# Crystals that contain silicon, width of the top valence band, band gap and shortest interatomic distance

Calculated values, PBEsol in the unnamed plane-wave code: width of the top valence band, band gap and shortest interatomic distance for 18 crystals that contain silicon, one row per crystal.

| crystal | structure | top valence band width (eV) | band gap (eV) | shortest distance (Å) |
|---|---|---|---|---|
| SiC | zinc blende | 4.8 | 1.24 | 1.887 |
| Mg2Si | Fm-3m | 2.7 | 0.12 | 2.739 |
| SiO2 | rutile | 2.7 | 5.35 | 1.765 |
| SiC | Pm-3n | 2.2 | 1.75 | 1.885 |
| SiC | Pnma | 2.1 | 2.49 | 1.830 |
| Si3N4 | P6_3/m | 1.4 | 4.19 | 1.733 |
| ZnSiP2 | chalcopyrite | 1.3 | 1.16 | 2.255 |
| CdSiP2 | chalcopyrite | 0.9 | 1.24 | 2.255 |
| Si3N4 | Fd-3m | 0.8 | 3.29 | 1.776 |
| SiSe2 | Ibam | 0.8 | 1.65 | 2.289 |
| SiO2 | P4_12_12 | 0.6 | 5.57 | 1.619 |
| SiO2 | P4_32_12 | 0.6 | 5.57 | 1.619 |
| SiO2 | P3_121 | 0.6 | 5.72 | 1.620 |
| SiO2 | P3_221 | 0.6 | 5.72 | 1.619 |
| Bi2SiO5 | Cmc2_1 | 0.5 | 2.70 | 1.616 |
| SiO2 | Imma | 0.4 | 5.50 | 1.605 |
| SiO2 | I4/mmm | 0.4 | 5.48 | 1.607 |
| In2Si2O7 | C2/m | 0.3 | 2.87 | 1.618 |

Of all rows, SiC (zinc blende) shows the largest width of the top valence band, at 4.8 eV. The smallest width of the top valence band belongs to In2Si2O7, at 0.3 eV. I see a tendency for the shortest interatomic distance to be larger where the width of the top valence band is larger. One exception is SiO2 (rutile): its width of the top valence band is larger than that of SiSe2 (2.7 eV against 0.8 eV), yet its shortest interatomic distance is smaller (1.765 Å against 2.289 Å). I split the table: the 3 crystals that contain carbon average 3.0 eV in width of the top valence band, the remaining ones 1.0 eV.